For this part of the report we calculated the density, formation energy and band gap of 11 crystals that contain tin using r2SCAN+rVV10 in the unnamed code, and the results are collected in the table. Only the mean atomic mass is not a calculated result here. It follows from the formula alone.

| crystal | mean atomic mass (u) | density (g/cm³) | formation energy (eV/atom) | band gap (eV) |
|---|---|---|---|---|
| Si3Ge2Sn3C4 (P3m1) | 52.81 | 5.24 | 0.4613 | 0.000 |
| ZnSn4PbN2 (P-6m2) | 96.93 | 7.88 | 0.3285 | 0.000 |
| SnSe2 (Pa-3) | 92.22 | 5.28 | -0.2198 | 0.000 |
| Sn3Te4 (R-3m) | 123.79 | 6.25 | -0.2202 | 0.000 |
| SnPb3Te4 (Pm-3m) | 156.34 | 7.73 | -0.4342 | 0.205 |
| SnSe2 (CdI2 type) | 92.22 | 5.82 | -0.4438 | 0.896 |
| CdSn3O4 (Amm2) | 66.57 | 6.60 | -1.3200 | 0.000 |
| Zn3Sn5O8 (P4mm) | 57.36 | 5.84 | -1.3247 | 1.287 |
| ZnSn3O4 (Amm2) | 60.69 | 5.91 | -1.3671 | 0.907 |
| Mg2ZnSn5O8 (Pmm2) | 52.22 | 5.28 | -1.6430 | 1.219 |
| MgSn3O4 (Amm2) | 55.55 | 5.40 | -1.6932 | 1.095 |

The density ranges from 5.24 g/cm³ for Si3Ge2Sn3C4 up to 7.88 g/cm³ for ZnSn4PbN2. Crystals with a higher density mostly also have a higher mean atomic mass. This does not hold for Zn3Sn5O8 and SnSe2 (Pa-3), though: the density of Zn3Sn5O8 is higher (5.84 g/cm³ compared with 5.28 g/cm³), yet its mean atomic mass is lower than that of SnSe2 (Pa-3) (57.36 u compared with 92.22 u). The lower density of SnSe2 (Pa-3) comes from the extra space its atoms need. Its volume per atom is 29.01 Å³, while that of Zn3Sn5O8 is 16.31 Å³. This outweighs the heavier atoms of SnSe2 (Pa-3).